# Calculated values of ionisation energy, electron affinity and minimum direct gap for films with (11-20) faces

This table collects our PBE results for the ionisation energy, electron affinity and minimum direct gap of 8 films with (11-20) faces. We run all calculations in VASP 6.6.1. A relaxation with PBEsol provides the crystal structures for these calculations.

| crystal | crystal structure | film | ionisation energy (eV) | electron affinity (eV) | minimum direct gap (eV) |
|---|---|---|---|---|---|
| AlBN2(11-20) | P3m1 | 10.0 Å | 5.0 | 2.459 | 2.603 |
| AlInSbAs(11-20) | R3m | 6.5 Å | 4.9 | 4.678 | 0.446 |
| GeSn2C(11-20) | R3m | 3.9 Å | 4.5 | 3.995 | 0.631 |
| Cd5TeSeS3(11-20) | R3m | 6.4 Å | 5.6 | 3.998 | 1.599 |
| Cd3TeSeS(11-20) | P3m1 | 8.7 Å | 5.5 | 4.097 | 1.447 |
| Zn2Cd3Se2S3(11-20) | R3m | 6.1 Å | 5.8 | 3.919 | 1.849 |
| LaCuO2(11-20) | R-3m | 9.5 Å | 3.4 | 1.506 | 1.929 |
| LiGaO2(11-20) | R-3m | 7.3 Å | 5.8 | 3.330 | 2.519 |

We see electron affinity and minimum direct gap move in opposite directions in most rows: a crystal with a larger electron affinity usually has a smaller minimum direct gap. The tendency does not hold for AlBN2(11-20) and LaCuO2(11-20). Although AlBN2(11-20) has the larger electron affinity of the two, 2.459 eV against 1.506 eV, its minimum direct gap of 2.603 eV is larger than the 1.929 eV of LaCuO2(11-20). GeSn2C(11-20) and Zn2Cd3Se2S3(11-20) have nearly the same electron affinity (3.995 eV and 3.919 eV), but clearly different values of minimum direct gap: 0.631 eV and 1.849 eV.